We calculate the formation energies of 9 crystals of space group Pm with PBEsol, using VASP, and collect the results in the table below. The mean atomic mass is not a calculated result. It follows from the formula.

| crystal | mean atomic mass (u) | formation energy (eV/atom) |
|---|---|---|
| Bi4IBr3O4 | 105.54 | -1.1381 |
| MgCd2Te3 | 105.32 | -0.5224 |
| AlGa8InSb10 | 95.86 | -0.1006 |
| TaNb3C2N2 | 63.96 | -0.8356 |
| Al3CoNi3Pt | 63.88 | -0.5567 |
| Ga4AsPN2 | 51.60 | -0.1732 |
| ScAl6Te2C2 | 44.19 | -0.0071 |
| K2NbVO6 | 31.80 | -2.4636 |
| YScAl4N6 | 27.15 | -1.3691 |

We find no clear link between mean atomic mass and formation energy in these data. For formation energy, the values run between -2.4636 eV/atom for K2NbVO6 and -0.0071 eV/atom for ScAl6Te2C2.